The lattice parameters a of crystals with the rock-salt structure that contain nitrogen as calculated

I used the unnamed code with PBE+D4 to calculate the lattice parameters a of 7 crystals with the rock-salt structure that contain nitrogen. The table collects the results. The mean atomic mass in the table is not a calculated result. It follows from the formula.

```
crystal  a (Å)  mean atomic mass (u)
LaN      5.266                 76.46
PrN      5.006                 77.46
TbN      4.854                 86.47
LuN      4.725                 94.49
ZrN      4.567                 52.62
TaN      4.394                 97.48
VN       4.081                 32.47
```

No crystal here has a lattice parameter a above that of LaN (5.266 Å) or below that of VN (4.081 Å). I see no clear relation between the lattice parameter a and the mean atomic mass in this table.